**Crystals of space group R3m: elastic constant C12, Poisson's ratio and mean nearest-neighbour distance**

Below are elastic constant C12, Poisson's ratio and mean nearest-neighbour distance of 8 crystals of space group R3m. All values were calculated in MACE with MACE-MPA-0+D3(BJ).

| crystal | C12 (GPa) | Poisson's ratio | mean nearest-neighbour distance (Å) |
|---|---|---|---|
| Sc2Te2Se | 12 | 0.1908 | 2.7714 |
| LaYGeI2 | 21 | 0.3004 | 3.0615 |
| ZnSnTe2 | 26 | 0.2994 | 2.6922 |
| ZnSnSe2 | 30 | 0.3212 | 2.5500 |
| ZnHgSe2 | 39 | 0.3687 | 2.5119 |
| InSbSe3 | 42 | 0.3371 | 2.7706 |
| Al5As3P2 | 68 | 0.3232 | 2.4021 |
| AlAgPt3O8 | 130 | 0.4263 | 2.0231 |

Of all entries, AlAgPt3O8 has the highest Poisson's ratio and Sc2Te2Se the lowest Poisson's ratio, at 0.4263 and 0.1908. Elastic constant C12 and Poisson's ratio tend to rise together. Compared with ZnHgSe2, Al5As3P2 has the higher elastic constant C12 (68 GPa against 39 GPa), yet its Poisson's ratio of 0.3232 is lower than the 0.3687 of ZnHgSe2.